## Calculated band gaps of crystals of two elements

The table below gives the band gaps of 10 crystals of two elements, which I calculated with G0W0@PBE in ABINIT 10.8.3. Structural relaxation was done separately, with r2SCAN+rVV10, before these runs. I did not calculate the mean atomic mass. It follows from the chemical formula.

| crystal | structure | band gap (eV) | mean atomic mass (u) |
|---|---|---|---|
| BN | P-6m2 | 5.79 | 12.4 |
| BN | NiAs type | 2.01 | 12.4 |
| CO2 | Pa-3 | 10.50 | 14.7 |
| CO2 | Cmce | 10.38 | 14.7 |
| CO2 | Pbcn | 10.32 | 14.7 |
| GeS | Pnma | 1.65 | 52.3 |
| GeSe | Pnma | 1.30 | 75.8 |
| MoSe2 | P6_3/mmc | 1.20 | 84.6 |
| MoTe2 | P6_3/mmc | 1.09 | 117.0 |
| PbS | P6_3/mmc | 1.95 | 119.6 |

Of all entries, CO2 (Pa-3) shows the largest band gap (10.50 eV) and MoTe2 the smallest (1.09 eV). As a rule, a higher mean atomic mass goes with a smaller band gap here, with some exceptions. The tendency does not hold for CO2 (Pa-3) and BN (P-6m2). Although CO2 (Pa-3) has the higher mean atomic mass, 14.7 u compared with 12.4 u, its band gap of 10.50 eV is larger than the 5.79 eV of BN (P-6m2). Taking only the 3 crystals that contain oxygen, the mean band gap is 10.40 eV, compared with 2.14 eV for all other entries.